Ionisation energy and minimum direct gap calculated for sheets that contain selenium

Using VASP, we computed the ionisation energy and minimum direct gap of 12 sheets that contain selenium at the HSE06+D3(BJ) level. The results are listed in the table. The structures entering the calculations were taken from an earlier relaxation with PBE+D3(BJ).

| crystal | form | ionisation energy (eV) | minimum direct gap (eV) |
|---|---|---|---|
| Sb2Se3 | 3 layers | 5.2 | 0.38 |
| Sb2Te2Se | 2 layers | 4.9 | 0.66 |
| As2Se3 | 3 layers | 5.3 | 0.75 |
| GeSn2Se6 | single layer | 6.3 | 1.00 |
| Bi2Se2S | turned 180°, Se over Bi | 5.9 | 1.04 |
| InSe | 3 layers | 5.9 | 1.58 |
| Sb4Se3S3 | 2 layers | 5.5 | 1.66 |
| SnSeS | single layer | 6.7 | 1.82 |
| GaInSe2 | 2 layers | 6.1 | 1.84 |
| GaSe | 2 layers | 5.9 | 2.43 |
| GeAsSe | 3 layers | 6.1 | 2.43 |
| Al2SeS | single layer | 6.6 | 3.52 |

For the majority of entries, a crystal whose ionisation energy is higher than that of another also has a larger minimum direct gap. For GeSn2Se6 and GaSe the trend is reversed: GeSn2Se6 has the higher ionisation energy of the two (6.3 eV against 5.9 eV), while its minimum direct gap is smaller (1.00 eV against 2.43 eV).